## Effective electron mass, density, band gap and mean nearest-neighbour distance results for crystals of space group P31m that contain nitrogen

The table below lists the effective electron mass, density, band gap and mean nearest-neighbour distance of 9 crystals of space group P31m that contain nitrogen, calculated with PBEsol in VASP 6.6.1.

| crystal | electron mass (mₑ) | density (g/cm³) | band gap (eV) | mean nearest-neighbour distance (Å) |
|---|---|---|---|---|
| AlGa9In2N12 | 0.15 | 6.1 | 1.5 | 1.946 |
| Al2GaIn3N6 | 0.12 | 5.8 | 0.8 | 1.960 |
| Y2Ga3InN6 | 0.16 | 5.7 | 0.9 | 2.008 |
| Ga3B3As5N | 0.36 | 5.5 | 1.0 | 1.973 |
| ScAl2In3N6 | 0.19 | 5.4 | 1.3 | 1.984 |
| InB5N6 | 0.96 | 4.9 | 4.3 | 1.615 |
| ScAl3In2N6 | 0.30 | 4.8 | 2.1 | 1.948 |
| Sc2Al3InN6 | 0.34 | 4.1 | 2.6 | 1.944 |
| Al6AsN5 | 0.26 | 3.6 | 2.7 | 1.940 |

The band gap was largest for InB5N6 (4.3 eV) and smallest for Al2GaIn3N6 (0.8 eV). A larger mean nearest-neighbour distance mostly went together with a smaller band gap. Against the tendency, ScAl2In3N6 shows a larger mean nearest-neighbour distance than Al2GaIn3N6 (1.984 Å vs. 1.960 Å), while its band gap is larger (1.3 eV vs. 0.8 eV). Of the entries, 4 contain gallium. Their mean band gap was 1.1 eV, against 2.6 eV for the others. With PBEsol, calculated band gaps were usually underestimated compared with measurement.